### Computed elastic constant C13, minimum optical phonon frequency, Debye temperature and Young's modulus of selected crystals of space group I4/mmm

This table collects calculated elastic constant C13, minimum optical phonon frequency, Debye temperature and Young's modulus for 8 crystals of space group I4/mmm. The calculations were carried out in MACE with MACE-MPA-0.

\begin{tabular}{lrrrr}
\hline
crystal & C13 (GPa) & min. optical phonon at Γ (cm⁻¹) & elastic Debye temperature (K) & Young's modulus (GPa) \\
\hline
Pd8Mo & 147.94 & 102 & 324.2 & 176 \\
FeCo2Pd2 & 146.85 & 90 & 330.2 & 142 \\
Co2NiCu & 144.82 & 169 & 481.2 & 241 \\
CuPd3 & 124.97 & 119 & 292.0 & 133 \\
Ba3Ru2O7 & 87.16 & 69 & 357.1 & 123 \\
La2P & 42.94 & 26 & 258.7 & 88 \\
Nb2S5 & 36.23 & -94 & 228.3 & 32 \\
K5Sr2Bi3 & 8.51 & 26 & 138.0 & 20 \\
\hline
\end{tabular}

There is a general tendency for the minimum optical phonon frequency to be higher where the Young's modulus is higher. Pd8Mo goes against this. Its Young's modulus is higher than that of CuPd3 (176 GPa against 133 GPa), yet its minimum optical phonon frequency is lower (102 cm⁻¹ against 119 cm⁻¹). Looking at the minimum optical phonon frequency, the two ends of the range are Co2NiCu at 169 cm⁻¹ and Nb2S5 at -94 cm⁻¹. Where the table gives a negative phonon frequency, this is to be understood as an imaginary one, and it implies that the crystal is not stable in the structure shown.